This table holds calculated formation energy and mean nearest-neighbour distance for 17 crystals that contain hafnium. The method was PBEsol, and the program SIESTA. Mean atomic masses follow from the formulas alone and are not part of the computed results.

| crystal | mean atomic mass (u) | formation energy (eV/atom) | mean nearest-neighbour distance (Å) |
|---|---|---|---|
| HfTi2VO8 (Pm) | 37.76 | −3.04 | 1.84 |
| Hf2TiVO8 (P2) | 48.65 | −3.21 | 1.94 |
| LiHf2AlO6 (P4/mmm) | 48.69 | −2.59 | 2.15 |
| HfTi2WO8 (Cm) | 48.84 | −2.95 | 1.90 |
| HfTiV2Si4 (Pm) | 55.07 | −0.62 | 2.46 |
| Hf2WSiO8 (Pm) | 58.07 | −2.94 | 1.93 |
| NaLaHf2O6 (P4/mmm) | 61.49 | −3.48 | 2.19 |
| LiHf2BiO6 (R3) | 66.89 | −2.81 | 2.09 |
| HfO2 (Pca2_1) | 70.16 | −3.71 | 2.05 |
| HfTiSi2 (P2_1/m) | 70.63 | −0.87 | 2.52 |
| ZrHfC2 (P4/mmm) | 73.43 | −1.02 | 2.32 |
| HfNbN2 (C2) | 74.85 | −1.80 | 2.19 |
| Hf3CuN4 (Pm-3m) | 81.88 | −1.65 | 2.23 |
| Hf3NbC4 (Pm-3m) | 84.55 | −0.99 | 2.28 |
| HfTi2Ni3Sn3 (Imm2) | 89.60 | −0.58 | 2.54 |
| HfTiGe2 (Pmmn) | 92.90 | −0.53 | 2.65 |
| Hf2CoPt3Si4 (P-4m2) | 111.35 | −0.79 | 2.44 |

A larger mean nearest-neighbour distance mostly goes together with a higher formation energy in this table. Against the tendency, NaLaHf2O6 shows a larger mean nearest-neighbour distance than Hf2WSiO8 (2.19 Å against 1.93 Å) together with a lower formation energy (−3.48 eV/atom against −2.94 eV/atom).

The 8 crystals that contain oxygen have a mean formation energy of −3.09 eV/atom. The others have a mean of −0.98 eV/atom. Among these crystals the formation energy is highest for HfTiGe2 (−0.53 eV/atom) and lowest for HfO2 (−3.71 eV/atom).